# Computed band gaps of crystals that contain oxygen

For 12 crystals that contain oxygen I calculated the band gaps with LDA (VWN), running the calculations in FLEUR MaX-R8.1. The results are in the table that follows. For the structures themselves I relied on a prior relaxation with PBEsol. Unlike the other columns, the mean atomic mass follows from the formula alone.

| crystal | structure | mean atomic mass (u) | band gap (eV) |
|---|---|---|---|
| MgTiO3 | cubic perovskite | 24.0 | 1.6 |
| LaTiO3 | cubic perovskite | 47.0 | 0.0 |
| Ba2AgIO6 | Fm-3m | 60.5 | 0.0 |
| ZrO2 | P4_2/nmc | 41.1 | 3.9 |
| SrHfO3 | R3m | 62.8 | 3.7 |
| HfTiO4 | I4_1md | 48.4 | 2.3 |
| Zr2CO | P4/mmm | 52.6 | 0.0 |
| Na2CaOF2 | P4/mmm | 23.3 | 2.0 |
| LiGaO2 | R-3m | 27.2 | 4.0 |
| LaOF | R-3m | 58.0 | 4.2 |
| In2O3 | R-3c | 55.5 | 1.1 |
| LiNbO2 | P6_3/mmc | 33.0 | 1.6 |

As far as this table goes, the mean atomic mass does not follow the band gap in any recognisable way.